Crystals that contain tellurium: band gaps

The table lists the band gaps of 12 crystals that contain tellurium, calculated with PBE in VASP 6.6.1. The crystal structures were relaxed beforehand with PBEsol. No calculation is needed for the mean atomic mass, which follows from the formula.

| crystal | structure | mean atomic mass (u) | band gap (eV) |
|---|---|---|---|
| TaWTe4 | Pmn2_1 | 146 | 0.000 |
| Ge2Sb2Te5 | Cm | 114 | 0.000 |
| AlAuTe2 | R3m | 120 | 0.000 |
| AlAgTe2 | P3m1 | 98 | 0.000 |
| Sn2Pb6Te2Se5S | Pm | 135 | 0.218 |
| GaTlTeSe | Ama2 | 120 | 0.357 |
| Pb3Te2Se | I4/mmm | 159 | 0.388 |
| GeTe | R3m | 100 | 0.390 |
| Cd4HgTe5 | Imm2 | 129 | 0.400 |
| RuTeSe | Pmn2_1 | 103 | 0.514 |
| Cd4Te3Se | P6_3mc | 114 | 0.678 |
| YAgTe2 | P-42_1m | 113 | 0.887 |

Pb3Te2Se and GeTe show that a similar band gap need not mean a similar mean atomic mass. The band gaps are 0.388 eV and 0.390 eV, the mean atomic masses 159 u and 100 u. The band gap and the mean atomic mass show no clear relation in this table.

With PBE, calculated band gaps usually fall below measured values.